Crystals of space group Cm that contain sulfur: mean nearest-neighbour distance and density from calculation

This table reports the mean nearest-neighbour distance and density of 11 crystals of space group Cm that contain sulfur, calculated with PET-OMat-S using UPET. Mean atomic masses were obtained from the formulas and are not outputs of the calculations.

| crystal | mean nearest-neighbour distance (Å) | density (g/cm³) | mean atomic mass (u) |
|---|---|---|---|
| Ag2As2TeSe2S3 | 2.421 | 4.446 | 75 |
| MgZn2CdSe2S2 | 2.436 | 4.212 | 61 |
| Zn3TeSeS | 2.439 | 4.963 | 72 |
| Zn2CdSe2S | 2.445 | 4.935 | 72 |
| ZnCd5S6 | 2.482 | 4.527 | 68 |
| Zn3Cd3TeSe3S2 | 2.510 | 5.055 | 80 |
| Mg3Hg3SeS5 | 2.511 | 4.947 | 76 |
| MgCd5S6 | 2.537 | 4.202 | 65 |
| Mg2TeS | 2.564 | 3.061 | 52 |
| Na2Sb2TeS3 | 2.702 | 4.002 | 64 |
| Pb2TeS | 2.905 | 7.313 | 144 |

Among these crystals, Pb2TeS has the largest mean nearest-neighbour distance, 2.905 Å, and Ag2As2TeSe2S3 the smallest mean nearest-neighbour distance, 2.421 Å. No clear relation between the mean nearest-neighbour distance and the density is apparent in this table.